**Table of elastic constant C33, shear modulus and transverse speed of sound: crystals that contain arsenic**

The table below lists the elastic constant C33, shear modulus and transverse speed of sound of 13 crystals that contain arsenic, all calculated with PBEsol in Quantum ESPRESSO 7.5.

| crystal | structure | C33 (GPa) | shear modulus (GPa) | transverse speed of sound (km/s) |
|---|---|---|---|---|
| B4AsPN2 | P-42m | 475 | 194 | 6.90 |
| B2SbAs | R3m | 288 | 101 | 4.19 |
| TiAs | NiAs type | 211 | 69 | 3.40 |
| Al4AsP3 | R3m | 160 | 44 | 4.03 |
| Al7As6P | R3m | 144 | 41 | 3.39 |
| SrCa2AsN | P4/mmm | 137 | 50 | 3.63 |
| Al4SbAs2P | R3m | 137 | 37 | 3.23 |
| GaAlAs2 | I-42d | 109 | 41 | 3.03 |
| Al3SbAs2 | I-4m2 | 96 | 35 | 3.00 |
| InAsO3 | R3m | 90 | 23 | 2.12 |
| In2AsP | I-42d | 86 | 29 | 2.36 |
| NaZnAs | P4/nmm | 69 | 24 | 2.28 |
| LiAsF6 | R-3 | 52 | 16 | 2.21 |

- Crystals with a higher transverse speed of sound tend to have a higher shear modulus as well, though not in every case.
- An example that goes the other way: the transverse speed of sound of Al4AsP3 (4.03 km/s) is higher than that of TiAs (3.40 km/s), and still Al4AsP3 has a lower shear modulus, 44 GPa compared with 69 GPa.
- Among the crystals in the table, B4AsPN2 has the highest shear modulus at 194 GPa, and LiAsF6 has the lowest at 16 GPa.

The calculations do not tell us which of these crystals can be made, and a few of them have only been studied on paper.